## Band gaps of crystals with the zinc-blende structure

The table lists the band gaps of 8 crystals with the zinc-blende structure, calculated with PBE+D3(BJ) in CP2K. These calculations start from structures relaxed with PBEsol. The mean atomic mass was obtained from the formula and is not an output of the runs.

<table>
<tr><th>crystal</th><th>band gap (eV)</th><th>mean atomic mass (u)</th></tr>
<tr><td>InN</td><td>0.000</td><td>64.41</td></tr>
<tr><td>ZnO</td><td>0.696</td><td>40.69</td></tr>
<tr><td>BAs</td><td>1.190</td><td>42.87</td></tr>
<tr><td>BP</td><td>1.357</td><td>20.89</td></tr>
<tr><td>SiC</td><td>1.427</td><td>20.05</td></tr>
<tr><td>GaP</td><td>1.606</td><td>50.35</td></tr>
<tr><td>GaN</td><td>1.738</td><td>41.87</td></tr>
<tr><td>ZnS</td><td>2.185</td><td>48.72</td></tr>
</table>

Sorting the rows by band gap leaves the mean atomic mass without any recognisable pattern. The band gap is largest for ZnS, at 2.185 eV, and smallest for InN, at 0.000 eV.